## Crystals that contain cobalt: transverse speed of sound, maximum zone-centre phonon frequency without LO shift, Poisson's ratio and mean nearest-neighbour distance

The table below lists the transverse speed of sound, maximum zone-centre phonon frequency without LO shift, Poisson's ratio and mean nearest-neighbour distance of 12 crystals that contain cobalt, calculated with PET-OMat-S in UPET 0.3.1.

```
crystal              transverse speed of sound (km/s)  max. phonon at Γ, no LO shift (cm⁻¹)  Poisson's ratio  mean nearest-neighbour distance (Å)
Fe7Co5Ni2 (P2/m)                                 2.42                                 283.8            0.366                                 2.45
Mn3Co2Ni4Pt3 (P2/m)                              2.64                                 258.6            0.307                                 2.59
CoNiB2 (Pmn2_1)                                  4.08                                 722.8            0.308                                 1.96
CoNiPd2 (Cmmm)                                   2.69                                 254.1            0.286                                 2.64
Fe2CoNiB2 (Fmm2)                                 3.82                                 528.4            0.285                                 2.13
Co2Cu (P2/m)                                     2.83                                 271.9            0.321                                 2.47
Mn3Co2PtGe6 (Cmmm)                               2.99                                 338.1            0.283                                 2.49
CoNi2Pd (Pmm2)                                   2.67                                 262.0            0.328                                 2.51
Co4NiCu5 (Cm)                                    2.60                                 279.2            0.338                                 2.46
TaCoIrRu (Pmmm)                                  3.01                                 204.2            0.272                                 2.69
CoNi2 (P-3m1)                                    3.29                                 270.0            0.284                                 2.47
NbCo6W (P-6m2)                                   3.35                                 290.1            0.278                                 2.50
```

Crystals with a larger mean nearest-neighbour distance mostly have a lower maximum zone-centre phonon frequency without LO shift. Co4NiCu5 and Mn3Co2PtGe6 break the rule: Mn3Co2PtGe6 has a larger mean nearest-neighbour distance (2.49 Å against 2.46 Å) and still a higher maximum zone-centre phonon frequency without LO shift (338.1 cm⁻¹ against 279.2 cm⁻¹). Start with the extremes: the mean nearest-neighbour distance is largest for TaCoIrRu, at 2.69 Å, and smallest for CoNiB2, at 1.96 Å. Calculations like these do not tell us whether all of these crystals can be made. Some of them exist only on paper.